Table of work function and surface energy for films with (111) faces

I calculated the work function and surface energy of 11 films with (111) faces with PBEsol, using VASP, and collected the results in the table below.

```
crystal	crystal structure	film	work function (eV)	surface energy (J/m²)
NiAu3(111)	Cu3Au type	9.1 Å	5.311	1.17
ZnPt3(111)	Cu3Au type	8.9 Å	5.293	1.70
NiAg3(111)	Cu3Au type	4.5 Å	4.846	1.19
TiNi3(111)	Cu3Au type	4.1 Å	4.813	2.41
Ti3Ag(111)	Cu3Au type	9.3 Å	4.249	1.88
YSn3(111)	Cu3Au type	8.0 Å	4.070	0.54
Mg3Pd(111)	Cu3Au type	7.2 Å	4.016	0.92
In(111)	bcc	10.7 Å	3.845	0.48
Mg3Bi(111)	Cu3Au type	7.9 Å	3.688	0.53
YIn3(111)	Cu3Au type	5.3 Å	3.577	0.88
LaIn3(111)	Cu3Au type	8.1 Å	3.575	0.88
```

In this table TiNi3(111) reaches the highest surface energy, 2.41 J/m², while In(111) has the lowest surface energy, 0.48 J/m². As a rule, the work function is larger where the surface energy is higher, though not in every case. Compare TiNi3(111) with NiAu3(111). With 2.41 J/m² against 1.17 J/m², TiNi3(111) has a higher surface energy, yet its work function of 4.813 eV is smaller than the 5.311 eV of NiAu3(111). The tendency likewise fails for LaIn3(111) against In(111). The surface energy is higher for LaIn3(111) (0.88 J/m²) than for In(111) (0.48 J/m²), while the work function is smaller for LaIn3(111) (3.575 eV) than for In(111) (3.845 eV). The 3 crystals that contain nickel have a mean surface energy of 1.59 J/m², the others one of 0.98 J/m².